## On the mean nearest-neighbour distance and surface energy of films that contain arsenic

The table below lists the mean nearest-neighbour distance and surface energy of 7 films that contain arsenic. All values were calculated with PET-OMAD-S using UPET.

<table>
<tr><th>crystal</th><th>crystal structure</th><th>film</th><th>mean nearest-neighbour distance (Å)</th><th>surface energy (J/m²)</th></tr>
<tr><td>AlBAsN(11-20)</td><td>R3m</td><td>4.9 Å</td><td>1.710</td><td>1.28</td></tr>
<tr><td>CuSiAsS(11-20)</td><td>R3m</td><td>5.6 Å</td><td>2.219</td><td>0.62</td></tr>
<tr><td>Ga2AsP(11-20)</td><td>R3m</td><td>5.9 Å</td><td>2.364</td><td>0.77</td></tr>
<tr><td>AlGa3As2P2(010)</td><td>Cm</td><td>9.8 Å</td><td>2.366</td><td>0.77</td></tr>
<tr><td>AlAs(110)</td><td>zinc blende</td><td>8.1 Å</td><td>2.439</td><td>0.77</td></tr>
<tr><td>Nb2As3P(010)</td><td>Cm</td><td>6.7 Å</td><td>2.526</td><td>1.70</td></tr>
<tr><td>GaIn2SbAs2(11-20)</td><td>P3m1</td><td>6.5 Å</td><td>2.578</td><td>0.45</td></tr>
</table>

The mean nearest-neighbour distance ranges from 1.710 Å for AlBAsN(11-20) to 2.578 Å for GaIn2SbAs2(11-20). Within this set of crystals, the surface energy shows no evident dependence on the mean nearest-neighbour distance.